### Data set on nitrogen interstitials, with density of states near the Fermi level, maximum shift of a host atom and defect formation energy

PBE calculations in the unnamed plane-wave code gave the density of states near the Fermi level, maximum shift of a host atom and defect formation energy listed here for 10 nitrogen interstitials.

```
crystal    crystal structure                                                                      defect  DOS within 0.4 eV of the Fermi level (states/eV per atom)  max. shift of a host atom (Å)  defect formation energy (eV)
HfWN2                  P-6m2                                            N interstitial, cell of 37 atoms                                                       0.12                            0.2                           3.1
NbN                  WC type  N interstitial, −0.5% biaxial strain in the (0001) plane, cell of 37 atoms                                                       0.16                            0.6                           6.4
PtSi                    Pnma                                            N interstitial, cell of 33 atoms                                                       0.22                            0.6                           2.0
Pt8Si5Ge3                 Pm                                            N interstitial, cell of 33 atoms                                                       0.27                            0.4                           2.1
Zr3Hf2N5                R-3m                                            N interstitial, cell of 31 atoms                                                       0.28                            0.3                           2.9
ZrSi2                   Fddd                                            N interstitial, cell of 37 atoms                                                       0.32                            0.3                           0.2
MnTe               NiAs type                                            N interstitial, cell of 37 atoms                                                       0.33                            0.8                           2.0
TiSi2                   Fddd     N interstitial, −3% biaxial strain in the (010) plane, cell of 37 atoms                                                       0.34                            0.3                           1.6
TiCrMo2B4               Amm2                                            N interstitial, cell of 25 atoms                                                       0.50                            0.5                           2.3
AlFe2Co               P4/mmm                                            N interstitial, cell of 33 atoms                                                       0.89                            0.1                          -0.5
```

The highest defect formation energy was found for the N interstitial in NbN, at 6.4 eV. The lowest defect formation energy was that of the N interstitial in AlFe2Co, at -0.5 eV. On the whole, a higher density of states near the Fermi level went with a lower defect formation energy in this table. Against this tendency, the N interstitial in TiCrMo2B4 had a higher density of states near the Fermi level than the N interstitial in ZrSi2 (0.50 states/eV per atom and 0.32 states/eV per atom) but a higher defect formation energy (2.3 eV and 0.2 eV). Likewise, the N interstitial in Zr3Hf2N5 had a higher density of states near the Fermi level than the N interstitial in PtSi (0.28 states/eV per atom against 0.22 states/eV per atom), while the defect formation energy of the N interstitial in Zr3Hf2N5 (2.9 eV) was higher than that of the N interstitial in PtSi (2.0 eV). Averaged over the 3 crystals that contain nitrogen, the defect formation energy was 4.1 eV. For the rest it was 1.4 eV. The energies listed are for neutral defects, where atoms were exchanged with the pure elements.